Calculated density of states near the Fermi level, mean nearest-neighbour distance and formation energy of crystals that contain titanium

For 16 crystals that contain titanium I calculated the density of states near the Fermi level, mean nearest-neighbour distance and formation energy with PBEsol, running the calculations in the unnamed plane-wave code. The table lists the results.

\begin{tabular}{lrrr}
\hline
crystal & DOS within 0.2 eV of the Fermi level (states/eV per atom) & mean nearest-neighbour distance (Å) & formation energy (eV/atom) \\
\hline
Ti2N (I4\_1/amd) & 0.411 & 2.030 & -1.4535 \\
ZrTi4N5 (C2/m) & 0.405 & 2.085 & -1.8924 \\
HfTi2NbN4 (C2/m) & 0.378 & 2.117 & -1.7211 \\
TiMoPb2O6 (I4/m) & 0.389 & 2.124 & -1.9879 \\
ZrTi4N5 (R-3m) & 0.401 & 2.124 & -1.8950 \\
ZrHf2TiN4 (P4mm) & 0.352 & 2.178 & -1.8719 \\
Zr3TiN4 (P4/mmm) & 0.358 & 2.183 & -1.8821 \\
Ti2GeC (P6\_3/mmc) & 0.396 & 2.258 & -0.9130 \\
Ti4InGeC2 (P-6m2) & 0.402 & 2.292 & -0.8361 \\
Hf2TiS6 (Immm) & 0.442 & 2.550 & -1.1799 \\
TiSiGe (Fdd2) & 0.362 & 2.568 & -0.5769 \\
Ti2W2SiGe (P4mm) & 0.676 & 2.568 & -0.4011 \\
TiAl2Ni (Pmc2\_1) & 0.770 & 2.618 & -0.3376 \\
TiAlRhIr (P4mm) & 0.790 & 2.623 & -0.9025 \\
Hf2TiMoSi4 (Pmm2) & 0.596 & 2.627 & -0.4408 \\
TiTaSi (P3m1) & 0.868 & 2.685 & -0.1182 \\
\hline
\end{tabular}

In this table TiTaSi reaches the highest formation energy, -0.1182 eV/atom, while TiMoPb2O6 has the lowest formation energy, -1.9879 eV/atom. Crystals with a higher formation energy mostly have a larger mean nearest-neighbour distance as well. Against this tendency, the mean nearest-neighbour distance of Ti2N (2.030 Å) is smaller than that of TiMoPb2O6 (2.124 Å), although Ti2N has a higher formation energy (-1.4535 eV/atom against -1.9879 eV/atom). For the 4 crystals that contain silicon, the formation energy averages -0.3842 eV/atom, against -1.4061 eV/atom for the remaining ones.